**Longitudinal speed of sound, Debye temperature and bulk modulus of crystals that contain nitrogen**

Below you find the longitudinal speed of sound, Debye temperature and bulk modulus of 7 crystals that contain nitrogen. None of these values were measured. They were calculated with PBEsol in VASP.

| crystal | structure | longitudinal speed of sound (km/s) | elastic Debye temperature (K) | bulk modulus (GPa) |
|---|---|---|---|---|
| Zr2SiN3 | P-3m1 | 7.874 | 663.27 | 245.1 |
| YSc2N3 | Immm | 8.826 | 770.58 | 196.4 |
| Fe3N4 | Fd-3m | 8.451 | 670.96 | 298.6 |
| In4CN3 | Pm-3m | 5.925 | 473.77 | 167.9 |
| TiNbCN | P4/mmm | 9.189 | 824.29 | 307.4 |
| GaIn2N3 | P3m1 | 5.832 | 417.20 | 145.7 |
| HfNb2N3 | I4/mmm | 6.806 | 541.45 | 301.6 |

The Debye temperature and the longitudinal speed of sound put the crystals in the same order. Not one crystal is out of place. The longitudinal speed of sound is highest for TiNbCN. Its value is 9.189 km/s. The longitudinal speed of sound is lowest for GaIn2N3. Its value is 5.832 km/s.